**Crystals of space group P-4m2: Young's modulus, mean nearest-neighbour distance and elastic constant C12**

The table below lists the Young's modulus, mean nearest-neighbour distance and elastic constant C12 of 13 crystals of space group P-4m2, all calculated with MACE-MPA-0 in MACE 0.3.16. Whether a given crystal can be made is outside what these calculations reveal, and a few of those listed exist only on paper.

```
crystal,Young's modulus (GPa),mean nearest-neighbour distance (Å),C12 (GPa)
GaAu2Sn2Sb,15,2.8785,67
Mn2Au3Rh3,162,2.7685,133
InAlSb2,53,2.7388,21
Mg2CdP2,75,2.6294,31
Zn3CdTe2Se2,49,2.6041,22
NbIr2Mo5,219,2.5577,164
FeCo3Cu3Mo,203,2.5295,140
GaAlAs2,89,2.4778,32
ScInN2,112,2.1341,63
TlCuO2,52,2.0980,88
V3Ga2Fe3C2,236,2.0741,114
Sc2AlInN4,126,2.0492,90
NbSiC2,106,1.9414,83
```

Sorted from the highest elastic constant C12 to the lowest elastic constant C12, the list starts with NbIr2Mo5 at 164 GPa and ends with InAlSb2 at 21 GPa. If you compare two crystals from the table, the one with the higher elastic constant C12 usually also has the higher Young's modulus. Compare GaAu2Sn2Sb with InAlSb2. Although GaAu2Sn2Sb has a higher elastic constant C12 (67 GPa versus 21 GPa), its Young's modulus is lower (15 GPa versus 53 GPa). Of the crystals in the table, 3 contain aluminium. Their mean elastic constant C12 is 48 GPa, while the others have a mean of 90 GPa.